Calculated net spin moment per atom, density of states near the Fermi level and degree of spin polarisation near the Fermi level for crystals of four elements

The table lists 10 crystals of four elements with their net spin moment per atom, density of states near the Fermi level and degree of spin polarisation near the Fermi level. I calculated all values with LDA in SIESTA. The geometries come from an earlier relaxation with PBE.

| crystal | structure | net moment per atom (μB) | DOS within 0.2 eV of the Fermi level (states/eV per atom) | degree of spin polarisation (%) |
|---|---|---|---|---|
| Ba2VSbO6 | P4/mmm | 0.124 | 0.29 | 71.59 |
| CoAgSnSb | Pmn2_1 | 0.027 | 0.68 | 8.20 |
| VBiN2F2 | Cmmm | 0.156 | 0.58 | 43.89 |
| NbCrS2O2 | Cmmm | 0.454 | 0.42 | 44.32 |
| TiCrMoN3 | P3m1 | 0.350 | 0.49 | 12.81 |
| CrPS2O2 | Cmmm | 0.516 | 0.38 | 45.79 |
| MnFeCo3Ni3 | P4mm | 1.430 | 1.26 | 9.90 |
| BaRu2PbO6 | Imm2 | 0.294 | 0.68 | 2.55 |
| BaSrV2O6 | P-6m2 | 0.050 | 0.48 | 77.12 |
| Sc2Mn2N3Cl3 | P-6m2 | 0.675 | 0.19 | 70.72 |

Across this table, knowing the density of states near the Fermi level says little about the net spin moment per atom. The 3 crystals that contain vanadium have a mean net spin moment per atom of 0.110 μB. The others average 0.535 μB. The largest net spin moment per atom in the table belongs to MnFeCo3Ni3, at 1.430 μB, and the smallest to CoAgSnSb, at 0.027 μB.